We report the calculated lattice parameter a, formation energy and band gap of 6 crystals of space group P-43m that contain tin. All values come from PBEsol runs in SIESTA 5.4.2.

```
crystal   a (Å)  formation energy (eV/atom)  band gap (eV)
Cs4SnS4    6.95                     -1.1626           2.18
Si3SnC4    4.55                      0.0987           1.66
Si5Sn3     5.88                      0.1338           0.45
SiSn7      6.43                      0.0543           0.00
Si3Sn5     6.16                      0.1305           0.00
In7Au4Sn   6.58                     -0.1950           0.00
```

The band gap varies without a discernible dependence on the formation energy.

Compared with measurement, PBEsol generally yields band gaps that are too small.